**Calculated defect formation energy and outward shift of the neighbours of point defects in crystals that contain sulfur**

This entry records calculated defect formation energy and outward shift of the neighbours for 6 point defects in crystals that contain sulfur. All values were obtained with PET-OMat-S as implemented in UPET.

```
crystal	crystal structure	defect	defect formation energy (eV)	mean outward shift of neighbours (Å)
HfS2	–	S vacancy, sheet, cell of 35 atoms	-0.141	0.3
In4SeS5	C2	Se-on-S antisite (site 3 of 3), cell of 40 atoms	0.151	0.1
Zn3HgS4	P3m1	Hg-on-Zn antisite (site 1 of 6), cell of 48 atoms	1.423	0.2
Ge4SnTe4S	R3m	Ge-on-Te antisite (site 1 of 4), cell of 30 atoms	1.429	-0.3
CdZnS2	P3m1	S vacancy (next to 1 Cd and 3 Zn), cell of 35 atoms	3.009	0.0
Zn4TeSe2S	I-42m	Se vacancy, cell of 31 atoms	3.225	-0.1
```

On the whole, the defect formation energy is lower where the outward shift of the neighbours is larger, though the tendency is not strict. The Hg-on-Zn antisite in Zn3HgS4 and the Se-on-S antisite in In4SeS5 run against this tendency. The Hg-on-Zn antisite in Zn3HgS4 has the larger outward shift of the neighbours of the two (0.2 Å against 0.1 Å), yet its defect formation energy is higher (1.423 eV against 0.151 eV). The S vacancy in HfS2 shows the largest outward shift of the neighbours, 0.3 Å, whereas the Ge-on-Te antisite in Ge4SnTe4S shows the smallest, -0.3 Å.

The energies listed are those of neutral defects, referenced to atoms exchanged with the pure elements.